Crystals of the ReO3 type and their calculated bulk modulus and lattice parameter a

We used VASP 6.6.1 with r2SCAN to calculate the bulk modulus and lattice parameter a of 7 crystals of the ReO3 type, and the table summarizes what came out.

```
crystal  bulk modulus (GPa)  a (Å)
YBr3                  31.99   5.56
YF3                   77.35   4.35
WSe3                  83.37   4.91
ScF3                  93.78   4.04
WS3                  103.22   4.66
MoO3                 230.00   3.79
OsO3                 248.53   3.75
```

The lattice parameter a and the bulk modulus broadly move in opposite directions: a larger lattice parameter a usually comes with a lower bulk modulus. A counterexample is WSe3, whose lattice parameter a (4.91 Å) is larger than that of YF3 (4.35 Å) but whose bulk modulus (83.37 GPa) is higher than the value for YF3 (77.35 GPa). OsO3 stands out with the highest bulk modulus, 248.53 GPa, whereas the lowest value, 31.99 GPa, is found for YBr3.